Listed below are 9 point defects in crystals that contain indium together with their distance to the site's neighbours and change in volume per atom, as calculated with MACE-MPA-0+D3(BJ) using MACE.

| crystal | crystal structure | defect | mean distance to neighbours (Å) | change in volume (%) |
|---|---|---|---|---|
| GaInCu2O4 | P-3m1 | 25% Cl | 2.136 | 13.404 |
| AlIn2SbAs2 | Imm2 | 10% Te | 2.820 | 1.476 |
| InCuSe2 | I-42d | 12.5% Fe | 2.409 | 0.260 |
| In2SeS | P3m1 | Zn-doped, cell of 32 atoms | 2.527 | -0.458 |
| Zn2In2CdO6 | R3m | 25% Ga | 1.973 | -0.482 |
| In2O3 | Ia-3 | Sn-doped, cell of 40 atoms | 2.116 | -0.602 |
| GaInN2 | R-3m | Sc-doped, cell of 28 atoms | 2.264 | -0.828 |
| InAlSb2 | P-4m2 | Ni-doped, −2.25% biaxial strain in the (001) plane, cell of 32 atoms | 2.444 | -1.117 |
| InSe | R3m | Be-doped, cell of 28 atoms | 2.330 | -1.790 |

Knowing the change in volume per atom of a crystal in this table gives no clear indication of its distance to the site's neighbours.